For 14 crystals that contain zinc, volume per atom and density were calculated with SevenNet-0, using SevenNet 0.13.0. The results are collected below. Unlike the other values, the mean atomic mass comes directly from the formula.

| crystal | volume per atom (Å³) | density (g/cm³) | mean atomic mass (u) |
|---|---|---|---|
| Zn2AlCuTe4 (I-4) | 28.76 | 5.3 | 91.5 |
| CsZnH3 (cubic perovskite) | 13.80 | 4.8 | 40.3 |
| MgZn2O3 (I4/mmm) | 10.01 | 5.6 | 33.8 |
| Zn2TeSe (P-6m2) | 21.98 | 6.4 | 84.3 |
| ZnCdTe2 (R-3m) | 26.44 | 6.8 | 108.2 |
| ZnSnBi2 (R3m) | 35.99 | 6.9 | 150.5 |
| ZnPt3S5O (Amm2) | 18.12 | 7.6 | 82.7 |
| TiZn (CsCl type) | 15.56 | 6.0 | 56.6 |
| ZnO (rock salt) | 10.18 | 6.6 | 40.7 |
| MgZn3Cd2O6 (C2) | 13.82 | 5.4 | 45.1 |
| ZnSnO3 (R-3) | 11.92 | 6.5 | 46.4 |
| Zn4Se3S (Pm) | 22.79 | 4.8 | 66.3 |
| ZnCuO2 (F-43m) | 12.05 | 5.5 | 40.2 |
| Mg3ZnO4 (R-3m) | 9.78 | 4.3 | 25.3 |

In general, the volume per atom increases with the mean atomic mass, though not in every case. Compare ZnO and ZnCuO2. With 40.7 u, the mean atomic mass of ZnO is higher than the 40.2 u of ZnCuO2, yet its volume per atom, 10.18 Å³, is smaller than 12.05 Å³. ZnSnO3 and CsZnH3 also run against the trend. The mean atomic mass of ZnSnO3 is higher (46.4 u against 40.3 u), but the volume per atom of ZnSnO3, 11.92 Å³, is smaller than the 13.80 Å³ found for CsZnH3. Crystals that contain oxygen, 7 in number, average 12.27 Å³ in volume per atom, compared with 23.62 Å³ for the rest. At 35.99 Å³, the volume per atom of ZnSnBi2 is the largest in the table. At 9.78 Å³, that of Mg3ZnO4 is the smallest.